**Results for crystals that contain platinum: bulk modulus and Debye temperature**

For this report I calculated the bulk modulus and Debye temperature of 10 crystals that contain platinum with MACE-MPA-0, using MACE 0.3.16, and the results are collected in the table.

| crystal | bulk modulus (GPa) | elastic Debye temperature (K) |
|---|---|---|
| Cs2PtH6 (Fm-3m) | 18 | 166.55 |
| LiAu2Pt (P2/m) | 114 | 197.34 |
| Ta4PtSnC4 (P3m1) | 124 | 132.33 |
| Pd2PtRuGe4 (Pm) | 133 | 284.02 |
| PdPtSiGe (Pmc2_1) | 144 | 289.73 |
| ThPt3 (P6_3/mmc) | 177 | 221.32 |
| Fe5Co2NiPt2 (P2/m) | 186 | 358.03 |
| Co2NiPt (C2/m) | 216 | 410.75 |
| LiPt8 (I4/mmm) | 219 | 259.25 |
| CoNiPt2 (Pmm2) | 231 | 322.22 |

There is a rough trend in the table. The crystals with a higher bulk modulus usually also have a higher Debye temperature. An example that breaks the pattern is ThPt3 compared with Pd2PtRuGe4. Its bulk modulus (177 GPa) is higher than that of Pd2PtRuGe4 (133 GPa), and still its Debye temperature (221.32 K) is lower than the 284.02 K of Pd2PtRuGe4. The bulk modulus is almost equal for Co2NiPt (216 GPa) and LiPt8 (219 GPa). Their Debye temperature, however, differs clearly: 410.75 K for Co2NiPt and 259.25 K for LiPt8. For the 3 crystals that contain nickel, I got a mean bulk modulus of 211 GPa, compared with 133 GPa for all other crystals in the table.